## Maximum zone-centre phonon frequency without LO shift, shear modulus and longitudinal speed of sound computed for crystals of space group P2/m

This file covers 11 crystals of space group P2/m. Their maximum zone-centre phonon frequency without LO shift, shear modulus and longitudinal speed of sound are results of calculations with PET-OMat-S in UPET 0.3.1, not measured values.

```
crystal      max. phonon at Γ, no LO shift (cm⁻¹)  shear modulus (GPa)  longitudinal speed of sound (km/s)
SrYbMg4Sb4                                 247.84                19.94                                3.75
CdAuPdPt                                   182.84                38.58                                3.62
Mg3Zn3N4                                   677.18                42.05                                6.03
Au3Pd2Pt2Rh                                195.44                44.55                                3.75
Fe2CoPd                                    283.45                58.50                                5.13
Al3Ga3Fe2                                  421.48                71.57                                6.26
Ta3IrO8                                    716.12                77.07                                5.77
HfTa2N3                                    542.51                80.17                                5.17
CoNiPt                                     257.57                90.41                                4.81
YSc2InN4                                   592.52               109.96                                7.48
Zr7HfN8                                    498.08               129.49                                7.17
```

The longitudinal speed of sound ranges from 3.62 km/s for CdAuPdPt to 7.48 km/s for YSc2InN4. Across the table, the maximum zone-centre phonon frequency without LO shift mostly rises with the longitudinal speed of sound, though not in every case.

One case that departs from this is Zr7HfN8, whose longitudinal speed of sound of 7.17 km/s exceeds the 5.77 km/s of Ta3IrO8, while its maximum zone-centre phonon frequency without LO shift of 498.08 cm⁻¹ is lower than the 716.12 cm⁻¹ of Ta3IrO8. Although their longitudinal speed of sound is almost equal, 5.13 km/s for Fe2CoPd and 5.17 km/s for HfTa2N3, the maximum zone-centre phonon frequency without LO shift differs markedly: 283.45 cm⁻¹ against 542.51 cm⁻¹. The 3 crystals that contain platinum have a mean longitudinal speed of sound of 4.06 km/s, compared with 5.84 km/s for the others.